Crystals of space group P1: transverse speed of sound, Poisson's ratio, mean nearest-neighbour distance and estimated Vickers hardness

Calculations with PET-OMAD-S in UPET give the transverse speed of sound, Poisson's ratio, mean nearest-neighbour distance and estimated Vickers hardness of the 10 crystals of space group P1 listed here.

```
crystal         transverse speed of sound (km/s)  Poisson's ratio  mean nearest-neighbour distance (Å)  estimated Vickers hardness (GPa)
Ga7Sb3As2P2                                  2.6             0.26                                 2.44                               5.3
Si10Ge5Sn                                    3.4             0.26                                 2.38                               6.5
Si22GeSn                                     4.1             0.26                                 2.36                               7.0
Si8Ge2SnC                                    3.7             0.27                                 2.20                               7.4
Si5GeSn2                                     3.0             0.28                                 2.41                               5.3
Al3Ga2InAs3P3                                3.0             0.28                                 2.41                               5.5
Al3Ga2InSb6                                  2.2             0.28                                 2.66                               3.8
Al5GaIn6As2P10                               2.9             0.29                                 2.42                               5.1
AlGa2In3Sb6                                  2.0             0.30                                 2.69                               3.2
AlIn5AsP5                                    2.6             0.30                                 2.48                               4.6
```

Crystals with a higher transverse speed of sound tend to have a smaller mean nearest-neighbour distance. One counterexample is Si22GeSn, whose transverse speed of sound of 4.1 km/s is higher than that of Si8Ge2SnC (3.7 km/s), although its mean nearest-neighbour distance, 2.36 Å, is larger than the 2.20 Å of Si8Ge2SnC. The mean nearest-neighbour distance ranges from 2.20 Å for Si8Ge2SnC to 2.69 Å for AlGa2In3Sb6.